The table below lists the band gap, volume per atom and density of 11 crystals that contain selenium, as they were calculated with r2SCAN+D3(BJ) in VASP.

```
crystal            band gap (eV)  volume per atom (Å³)  density (g/cm³)
GaIn5Se4S2 (Cm)             0.95                  27.7              5.1
TaSn3Se8 (P2/m)             0.00                  25.8              6.3
Mo4Te3SeS4 (Pm)             0.87                  21.4              6.3
CuSe (P4/nmm)               0.00                  18.6              6.4
Y2Bi2Te3Se3 (Cm)            1.27                  31.4              6.4
Hf2TiSe5S (P3m1)            0.18                  23.6              6.5
WSnSe2S2 (P-6m2)            0.00                  21.4              6.8
Ti2Re2Se7S (P3m1)           0.00                  21.0              6.9
Mo2TeSe3 (P-6m2)            0.19                  21.6              7.1
NbWSe4 (P-6m2)              0.00                  21.3              7.7
W2TeSe3 (P3m1)              0.94                  21.7              9.4
```

The crystals GaIn5Se4S2 and W2TeSe3 had nearly the same band gap, 0.95 eV and 0.94 eV, but clearly different values of the volume per atom: 27.7 Å³ and 21.7 Å³. Where the band gap was larger, the volume per atom was mostly larger too. This did not hold for Mo4Te3SeS4 and TaSn3Se8. The band gap of Mo4Te3SeS4 was larger (0.87 eV against 0.00 eV), while its volume per atom was smaller (21.4 Å³ against 25.8 Å³). The 4 crystals that contain tellurium had a mean band gap of 0.82 eV, the others one of 0.16 eV.